Calculations with PBE in ABINIT 10.8.3 were carried out for 12 crystals that contain germanium. The resulting formation energy and band gap are summarized in the table. Whether all of these crystals can be made is not shown by calculations of this kind, and several exist only on paper.

| crystal | formation energy (eV/atom) | band gap (eV) |
|---|---|---|
| Ti2PdPtSiGe (Pmm2) | −0.768 | 0.8 |
| BeGeAs2 (R3m) | −0.124 | 0.0 |
| ZrSi2GeSn2N8 (Pm) | −0.401 | 1.3 |
| GeSn (NiAs type) | 0.198 | 0.0 |
| Hf2TiGeO8 (P1) | −2.868 | 3.1 |
| ZrGeO4 (P4/nbm) | −2.468 | 3.5 |
| Si2GeSn (R3m) | 0.131 | 0.0 |
| Si4Ge5Sn (Imm2) | 0.049 | 0.3 |
| HfTiSi2Ge2 (C2) | −0.438 | 0.0 |
| Zn2GeSnO6 (R3) | −1.475 | 1.7 |
| TiGe2 (Fddd) | −0.417 | 0.0 |
| Ge4SnTe3Se2 (I4mm) | −0.135 | 0.3 |

The formation energy is highest for GeSn (0.198 eV/atom) and lowest for Hf2TiGeO8 (−2.868 eV/atom). An inverse relation between band gap and formation energy is seen: the crystals with a larger band gap mostly show a lower formation energy. The tendency does not hold for Si4Ge5Sn and HfTiSi2Ge2. With a band gap of 0.3 eV, Si4Ge5Sn exceeds HfTiSi2Ge2 (0.0 eV), but its formation energy, 0.049 eV/atom, is higher than that of HfTiSi2Ge2, −0.438 eV/atom. When the table is divided into the 3 crystals that contain oxygen and the others, mean formation energies of −2.270 eV/atom and −0.212 eV/atom are found, respectively.